Here we collect density and volume per atom of 19 elemental crystals, each value calculated with LDA using the unnamed plane-wave code. LDA usually underestimates volumes slightly compared with measurement. The densities are therefore slightly too high.

\begin{tabular}{lrrr}
\hline
crystal & structure & density (g/cm³) & volume per atom (Å³) \\
\hline
In & Pm-3m & 7.27 & 26.2 \\
Sn & Fmmm & 6.71 & 29.4 \\
H & Cmmm & 0.12 & 14.2 \\
Fe & diamond & 6.89 & 13.4 \\
Ag & P6/mmm & 10.96 & 16.3 \\
Pb & diamond & 8.65 & 39.8 \\
I & Pm-3m & 5.64 & 37.4 \\
Cu & Cmcm & 9.25 & 11.4 \\
La & diamond & 6.67 & 34.6 \\
Lu & diamond & 7.19 & 40.4 \\
O & R-3m & 1.74 & 15.3 \\
Fe & bcc & 8.91 & 10.4 \\
B & Pm-3m & 2.77 & 6.5 \\
Nb & P6\_3/mmc & 8.74 & 17.6 \\
Ta & P6/mmm & 17.14 & 17.5 \\
V & hcp & 6.56 & 12.9 \\
Rh & hcp & 12.83 & 13.3 \\
Ag & bcc & 11.12 & 16.1 \\
Mn & bcc & 9.00 & 10.1 \\
\hline
\end{tabular}

The volume per atom does not follow the density in any clear way here. A crystal's density equals its mean atomic mass divided by its volume per atom. Taking the mass in u and the volume in Å³, a factor of 1.6605 yields the density in g/cm³. The volume per atom is largest for Lu (40.4 Å³) and smallest for B (6.5 Å³). A close match in density (6.67 g/cm³ for La, 6.56 g/cm³ for V) goes with a clear difference in volume per atom (34.6 Å³ against 12.9 Å³).